# Crystals that contain sulfur with their calculated mean nearest-neighbour distance, elastic constant C33, formation energy and shear modulus

Below are 9 crystals that contain sulfur with their mean nearest-neighbour distance, elastic constant C33, formation energy and shear modulus. The values come from PET-OMat-S calculations run in UPET 0.3.1.

| crystal | structure | mean nearest-neighbour distance (Å) | C33 (GPa) | formation energy (eV/atom) | shear modulus (GPa) |
|---|---|---|---|---|---|
| Mg2Cd3TeS4 | I-4m2 | 2.5511 | 59 | −0.892 | 16.19 |
| Ge5TeSe2S2 | R-3m | 2.8009 | 82 | −0.163 | 27.25 |
| CdS | wurtzite | 2.5703 | 86 | −0.649 | 17.44 |
| Zn5Te4S | R3m | 2.5788 | 90 | −0.501 | 21.40 |
| KVS2 | R3m | 2.6325 | 106 | −1.006 | 13.89 |
| Zn8Se3S5 | P3m1 | 2.3799 | 122 | −0.767 | 30.90 |
| Ge2SeS | P4/mmm | 2.7806 | 161 | −0.188 | 34.34 |
| Be3CdSe2S2 | R3m | 2.2041 | 170 | −0.746 | 37.03 |
| ZrHfSiGeS2 | P-4m2 | 2.6364 | 218 | −1.143 | 83.87 |

Among these crystals, ZrHfSiGeS2 has the highest elastic constant C33 (218 GPa) and Mg2Cd3TeS4 the lowest elastic constant C33 (59 GPa). The shear modulus mostly follows the elastic constant C33. A higher elastic constant C33 usually comes with a higher shear modulus.

Compare KVS2 with Ge5TeSe2S2. With 106 GPa against 82 GPa, KVS2 has the higher elastic constant C33. Its shear modulus, however, is lower, at 13.89 GPa against 27.25 GPa. The mean elastic constant C33 is 77 GPa for the 3 crystals that contain tellurium and 144 GPa for all others.

Such calculations leave open whether every one of these crystals can be made. Some of them exist only on paper.